The densities of states near the Fermi level shown here for 8 crystals that contain nickel come from r2SCAN calculations run in VASP 6.6.1. The crystal structures had been relaxed with PBE before these calculations. The mean atomic mass is not a calculated result but follows from the formula.

```json
[
  {"crystal": "In2Ni3S2", "structure": "R-3m", "mean atomic mass (u)": 67.1, "DOS within 0.2 eV of the Fermi level (states/eV per atom)": 0.43},
  {"crystal": "ZnNi3N", "structure": "Pm-3m", "mean atomic mass (u)": 51.1, "DOS within 0.2 eV of the Fermi level (states/eV per atom)": 0.61},
  {"crystal": "NbNi6Mo", "structure": "P-6m2", "mean atomic mass (u)": 67.6, "DOS within 0.2 eV of the Fermi level (states/eV per atom)": 0.67},
  {"crystal": "VNiSi2Ge2", "structure": "F222", "mean atomic mass (u)": 51.8, "DOS within 0.2 eV of the Fermi level (states/eV per atom)": 0.72},
  {"crystal": "Ni3Mo", "structure": "Pmmn", "mean atomic mass (u)": 68.0, "DOS within 0.2 eV of the Fermi level (states/eV per atom)": 0.76},
  {"crystal": "Co2NiSiGe", "structure": "P-6m2", "mean atomic mass (u)": 55.5, "DOS within 0.2 eV of the Fermi level (states/eV per atom)": 0.85},
  {"crystal": "Ni2CuMo", "structure": "P-6m2", "mean atomic mass (u)": 69.2, "DOS within 0.2 eV of the Fermi level (states/eV per atom)": 0.92},
  {"crystal": "Ni2CuRu", "structure": "P-6m2", "mean atomic mass (u)": 70.5, "DOS within 0.2 eV of the Fermi level (states/eV per atom)": 1.02}
]
```

With 1.02 states/eV per atom, Ni2CuRu has the highest density of states near the Fermi level listed, while In2Ni3S2 has the lowest at 0.43 states/eV per atom. In most cases, the crystals whose mean atomic mass is higher also have a higher density of states near the Fermi level. Compared with VNiSi2Ge2, In2Ni3S2 has the higher mean atomic mass (67.1 u against 51.8 u), yet its density of states near the Fermi level, at 0.43 states/eV per atom against 0.72 states/eV per atom, is lower. Similarly, the mean atomic mass of NbNi6Mo (67.6 u) is higher than that of Co2NiSiGe (55.5 u), and yet the density of states near the Fermi level of NbNi6Mo, 0.67 states/eV per atom, is lower than the 0.85 states/eV per atom of Co2NiSiGe. In2Ni3S2 and NbNi6Mo have nearly the same mean atomic mass (67.1 u and 67.6 u) but clearly different density of states near the Fermi level, 0.43 states/eV per atom against 0.67 states/eV per atom.